Listed here are 6 point defects in crystals that contain antimony together with their density of states near the Fermi level and substitution energy. The values were computed with r2SCAN+rVV10 in VASP.

| crystal | crystal structure | defect | DOS within 0.4 eV of the Fermi level (states/eV per atom) | substitution energy (eV) |
|---|---|---|---|---|
| Ge2Sb2Te5 | P-3m1 | Si-doped, cell of 36 atoms | 0.3 | 1.000 |
| Ge3Sb2Se6 | R3m | Si-doped, cell of 33 atoms | 0.1 | 0.108 |
| ScGeSbTe4 | R3m | Hg-doped, cell of 28 atoms | 0.1 | -0.152 |
| Ge2SnSb2Te6 | R3m | Cu-doped, cell of 33 atoms | 0.2 | 0.059 |
| InGe2SbTe5 | P3m1 | As-doped, cell of 36 atoms | 0.2 | 0.398 |
| AlAgSb2Te5 | P3m1 | Ge-doped, cell of 36 atoms | 0.2 | 0.682 |

The data show that a higher density of states near the Fermi level is usually found alongside a higher substitution energy. Si-doped Ge3Sb2Se6 and Cu-doped Ge2SnSb2Te6 do not follow the tendency. The substitution energy is 0.108 eV for Si-doped Ge3Sb2Se6 and 0.059 eV for Cu-doped Ge2SnSb2Te6, so higher for Si-doped Ge3Sb2Se6, while the density of states near the Fermi level of Si-doped Ge3Sb2Se6 (0.1 states/eV per atom) is lower than that of Cu-doped Ge2SnSb2Te6 (0.2 states/eV per atom). The substitution energy ranges from -0.152 eV for Hg-doped ScGeSbTe4 to 1.000 eV for Si-doped Ge2Sb2Te5. The defects considered carry no charge, and the pure elements serve as the reference for added or removed atoms.